The mean nearest-neighbour distance and Fermi velocity given below for 14 crystals of space group P4mm were obtained from PBEsol calculations performed with Quantum ESPRESSO 7.5.

| crystal | mean nearest-neighbour distance (Å) | mean Fermi velocity (×10⁵ m/s) |
|---|---|---|
| ZnAlGa | 2.669 | 12.34 |
| ZnAlGe | 2.655 | 11.21 |
| IrRuSiGe | 2.536 | 5.01 |
| NiIrSi2 | 2.354 | 4.34 |
| ZrTiS2 | 2.528 | 4.20 |
| TiCuRuW | 2.578 | 3.71 |
| TiNbCu2 | 2.578 | 3.58 |
| TiAlCoCu | 2.493 | 2.98 |
| CoPtSiGe | 2.403 | 2.98 |
| NbRu2Mo | 2.569 | 2.87 |
| TiAlCoNi | 2.487 | 2.61 |
| AlNiCuRu | 2.473 | 2.60 |
| MnFeCoNi | 2.406 | 2.55 |
| TiTaAlRu | 2.687 | 2.53 |

No clear relation between the Fermi velocity and the mean nearest-neighbour distance is apparent in this table. The values of mean nearest-neighbour distance span the interval between 2.354 Å, for NiIrSi2, and 2.687 Å, for TiTaAlRu.